This data set lists the volume per atom and minimum direct gap of 16 crystals of space group R-3 that contain oxygen, all calculated with r2SCAN in the unnamed plane-wave code.

```json
[
  {"crystal": "CdPbO3", "volume per atom (Å³)": 14.00, "minimum direct gap (eV)": 0.3},
  {"crystal": "NaBiO3", "volume per atom (Å³)": 14.33, "minimum direct gap (eV)": 1.9},
  {"crystal": "TeSO6", "volume per atom (Å³)": 9.47, "minimum direct gap (eV)": 2.1},
  {"crystal": "WTeO6", "volume per atom (Å³)": 12.16, "minimum direct gap (eV)": 2.9},
  {"crystal": "ZnGeO3", "volume per atom (Å³)": 9.86, "minimum direct gap (eV)": 3.4},
  {"crystal": "Na2TaAsO6", "volume per atom (Å³)": 10.55, "minimum direct gap (eV)": 3.4},
  {"crystal": "HfCdO3", "volume per atom (Å³)": 13.14, "minimum direct gap (eV)": 3.7},
  {"crystal": "BaTiO3", "volume per atom (Å³)": 14.39, "minimum direct gap (eV)": 4.0},
  {"crystal": "ScInO3", "volume per atom (Å³)": 12.21, "minimum direct gap (eV)": 4.1},
  {"crystal": "Sr6Li2SbAsO12", "volume per atom (Å³)": 13.55, "minimum direct gap (eV)": 4.1},
  {"crystal": "La2O3", "volume per atom (Å³)": 18.88, "minimum direct gap (eV)": 4.3},
  {"crystal": "Li2TaPO6", "volume per atom (Å³)": 8.87, "minimum direct gap (eV)": 4.5},
  {"crystal": "La2MgGeO6", "volume per atom (Å³)": 11.73, "minimum direct gap (eV)": 5.0},
  {"crystal": "LiTaO3", "volume per atom (Å³)": 11.17, "minimum direct gap (eV)": 5.0},
  {"crystal": "AlGaO3", "volume per atom (Å³)": 9.06, "minimum direct gap (eV)": 5.1},
  {"crystal": "YScO3", "volume per atom (Å³)": 13.04, "minimum direct gap (eV)": 5.1}
]
```

- La2O3 has the largest volume per atom in this set, 18.88 Å³, while Li2TaPO6 has the smallest, 8.87 Å³.
- Comparing the minimum direct gap with the volume per atom across the table, no clear pattern appears.
- Among the crystals, 3 contain tantalum. Their mean volume per atom is 10.20 Å³, compared with 12.76 Å³ for the others.